# Density and mean nearest-neighbour distance of crystals with the rock-salt structure

Calculations with MS2 in GPAW supply the density and mean nearest-neighbour distance of 9 crystals with the rock-salt structure, which the following table sets side by side. We take the mean atomic mass straight from each formula rather than from the calculations.

```
crystal	mean atomic mass (u)	density (g/cm³)	mean nearest-neighbour distance (Å)
PbS	119.63	7.59	2.97
SrTe	107.61	4.77	3.35
RbI	106.18	3.45	3.71
LaS	85.48	5.64	2.93
SrSe	83.30	4.50	3.13
SrS	59.84	3.62	3.02
SrO	51.81	4.99	2.58
ZnO	40.69	6.94	2.14
NiO	37.35	6.75	2.09
```

Where the mean atomic mass is higher, the mean nearest-neighbour distance tends to be larger too. Compare PbS with RbI. The mean atomic mass is higher for PbS, 119.63 u against 106.18 u, and still the mean nearest-neighbour distance of PbS is smaller: 2.97 Å against 3.71 Å.